**Crystals that contain zinc, band gap, density and formation energy**

The numbers in this table are calculated, not measured: band gap, density and formation energy for 10 crystals that contain zinc, from PBEsol runs in GPAW.

| crystal | structure | band gap (eV) | density (g/cm³) | formation energy (eV/atom) |
|---|---|---|---|---|
| ZnCoSi2As2 | R3m | 0.000 | 5.71 | 0.032 |
| ZnNi | CsCl type | 0.000 | 8.97 | -0.257 |
| HgZnTe2 | Pm | 0.000 | 7.01 | -0.084 |
| ScZn3B | Pm-3m | 0.000 | 5.87 | 0.193 |
| Hf4ZnAu | C2/m | 0.000 | 13.84 | -0.325 |
| Zn3Ga2Ag3 | P-6m2 | 0.000 | 8.78 | -0.034 |
| HfZnP2 | R3m | 0.461 | 5.76 | -0.348 |
| Li2MgZnH6 | Fm-3m | 0.524 | 1.89 | -0.069 |
| MgZn2O3 | P-3m1 | 1.863 | 5.86 | -1.831 |
| MgZnF4 | Cmmm | 4.795 | 4.08 | -2.904 |

The formation energy runs from -2.904 eV/atom for MgZnF4 up to 0.193 eV/atom for ScZn3B. There is a general tendency for a higher formation energy to come with a smaller band gap. Not every pair follows it. For Li2MgZnH6 the formation energy is -0.069 eV/atom and for Hf4ZnAu it is -0.325 eV/atom, but the band gap of Li2MgZnH6 (0.524 eV) is larger than that of Hf4ZnAu (0.000 eV). If we group the 3 crystals that contain magnesium on their own, their formation energy averages -1.601 eV/atom. The others average -0.118 eV/atom.